## Crystals that contain tungsten: transverse speed of sound and mean nearest-neighbour distance

We consider 11 crystals that contain tungsten. Their transverse speed of sound and mean nearest-neighbour distance were calculated with the unnamed code at the PBEsol level and are listed below. Unlike the other columns, the mean atomic mass is not calculated but taken from the formula.

```
crystal          transverse speed of sound (km/s)  mean atomic mass (u)  mean nearest-neighbour distance (Å)
WN2 (P-6m2)                                   4.4                 70.62                               1.6336
HfNbWC3 (P3m1)                                4.1                 81.88                               2.2125
ZrAl6W (P4/mmm)                               4.0                 54.62                               2.7231
WMoSiGe3 (Amm2)                               4.0                 87.63                               2.6416
Ta2WMoC4 (Pmm2)                               3.9                 86.22                               2.2073
HfAlWC (P-6m2)                                3.2                100.33                               2.3338
VWGe (I4mm)                                   2.7                102.47                               2.6378
NbWC (R3m)                                    2.6                 96.25                               2.1276
CuIrW2 (Pmm2)                                 2.6                155.86                               2.6860
Ta2IrW (P4/mmm)                               2.2                184.49                               2.7596
WPbS4 (I4_1/a)                                1.4                 86.55                               2.3224
```

In general, a higher transverse speed of sound goes together with a lower mean atomic mass. Compare VWGe with WPbS4. The transverse speed of sound is higher for VWGe (2.7 km/s, against 1.4 km/s), while the mean atomic mass of VWGe is higher (102.47 u, against 86.55 u). Of the crystals listed, WN2 has the highest transverse speed of sound, 4.4 km/s, and WPbS4 the lowest, 1.4 km/s.